## Calculated density of states near the Fermi level, density, Young's modulus and formation energy for crystals that contain zirconium

The table below lists the density of states near the Fermi level, density, Young's modulus and formation energy of 18 crystals that contain zirconium, all calculated with PBEsol in Quantum ESPRESSO.

| crystal | DOS within 0.2 eV of the Fermi level (states/eV per atom) | density (g/cm³) | Young's modulus (GPa) | formation energy (eV/atom) |
|---|---|---|---|---|
| ZrV2 (cubic Laves) | 1.867 | 6.718 | 39.68 | 0.042 |
| ZrVC2 (R3m) | 0.608 | 5.130 | 131.61 | 0.029 |
| ZrZnAg2 (Heusler) | 0.358 | 9.001 | 74.90 | −0.125 |
| ZrMo2 (cubic Laves) | 0.555 | 8.817 | 163.81 | −0.131 |
| ZrAg (P4/nmm) | 0.560 | 8.529 | 140.62 | −0.155 |
| ZrRu (CsCl type) | 0.303 | 9.470 | 223.34 | −0.639 |
| ZrRh3 (Cu3Au type) | 0.888 | 11.151 | 318.08 | −0.706 |
| ZrFe2Si2 (I4/mmm) | 0.750 | 6.421 | 245.81 | −0.735 |
| ZrMoCN (P4/mmm) | 0.464 | 8.018 | 442.75 | −0.847 |
| Zr2NbSi2 (P4/mbm) | 0.413 | 6.361 | 272.36 | −0.930 |
| ZrAs (rock salt) | 0.493 | 6.984 | 172.48 | −1.151 |
| ZrNbCN (P4/mmm) | 0.357 | 7.584 | 460.87 | −1.249 |
| MgZr2BrN3 (P4/mmm) | 0.182 | 5.523 | 177.48 | −1.472 |
| Zr3CN2 (P-3m1) | 0.302 | 7.165 | 424.16 | −1.653 |
| Zr2HfCN2 (I4/mmm) | 0.254 | 9.275 | 449.17 | −1.682 |
| ZrTi2TaN4 (P4mm) | 0.397 | 8.555 | 425.60 | −1.716 |
| ZrTiN2 (P4/mmm) | 0.402 | 6.491 | 429.95 | −1.885 |
| Zr3HfN4 (Pm-3m) | 0.322 | 9.031 | 412.60 | −1.968 |

The Young's modulus ranges from 39.68 GPa for ZrV2 up to 460.87 GPa for ZrNbCN. There is a tendency for a higher Young's modulus to go with a lower formation energy. It is a tendency, not a strict rule. The tendency does not hold for ZrNbCN and Zr3HfN4. Although ZrNbCN has a higher Young's modulus (460.87 GPa against 412.60 GPa), its formation energy (−1.249 eV/atom) is higher than that of Zr3HfN4 (−1.968 eV/atom). ZrMoCN and Zr2HfCN2 have nearly the same Young's modulus (442.75 GPa and 449.17 GPa), but their formation energy differs clearly: −0.847 eV/atom against −1.682 eV/atom.